Listed here are the maximum atomic spin moment and maximum gap near the Fermi level of 15 point defects in crystals that contain oxygen, as obtained from r2SCAN+rVV10 calculations run in the unnamed plane-wave code.

\begin{tabular}{lrrrr}
\hline
crystal & crystal structure & defect & max. spin moment of an atom (μB) & max. gap near the Fermi level (eV) \\
\hline
LiO & P6\_3/mmc & close pair of Co dopants, cell of 72 atoms & 1.76 & 0.5 \\
Ba3NaRu2O9 & P6\_3/mmc & La-doped, cell of 30 atoms & 1.01 & 0.6 \\
CuSiO3 & Pmma & Fe-doped, cell of 30 atoms & 3.80 & 0.7 \\
BaZrO3 & cubic perovskite & Fe-doped, cell of 40 atoms & 3.43 & 0.9 \\
Ta2O5 & Cmmm & Pd-doped, cell of 28 atoms & 0.28 & 1.1 \\
MoO3 & Pnma & 12.5\% Li & 0.66 & 1.3 \\
BiFeO3 & R3c & Zr-doped, cell of 40 atoms & 3.88 & 1.7 \\
InGaZnO4 & R3m & W-doped, cell of 28 atoms & 1.64 & 1.8 \\
Li2VAlO4 & Pmmn & Li vacancy, cell of 31 atoms & 1.31 & 1.8 \\
Y2O3 & P-3m1 & P-doped, cell of 45 atoms & 0.56 & 2.5 \\
YTaO4 & P2/c & Y vacancy, cell of 23 atoms & 0.54 & 3.1 \\
YAlO3 & Pnma & 4.17\% P & 0.38 & 3.3 \\
Na2HfZnO4 & C2/m & 25\% La & 0.15 & 3.4 \\
ZnAl2O4 & spinel & Cd-doped, cell of 56 atoms & 0.12 & 3.9 \\
ScAl3O6 & R3 & Al vacancy (site 3 of 3), cell of 39 atoms & 0.52 & 5.1 \\
\hline
\end{tabular}

Crystals with a larger maximum gap near the Fermi level mostly have a smaller maximum atomic spin moment. The tendency does not hold for Zr-doped BiFeO3 and La-doped Ba3NaRu2O9. With 1.7 eV against 0.6 eV, Zr-doped BiFeO3 has the larger maximum gap near the Fermi level, but with 3.88 μB against 1.01 μB, its maximum atomic spin moment is larger.

We also find the tendency broken for P-doped Y2O3 relative to Pd-doped Ta2O5. Even though the maximum gap near the Fermi level of P-doped Y2O3 is larger (2.5 eV, against 1.1 eV for Pd-doped Ta2O5), the computed maximum atomic spin moment of P-doped Y2O3, 0.56 μB, is larger than the 0.28 μB obtained for Pd-doped Ta2O5. Averaged over the 4 crystals that contain aluminium, the maximum gap near the Fermi level is 3.5 eV. The remaining crystals give a mean of 1.6 eV.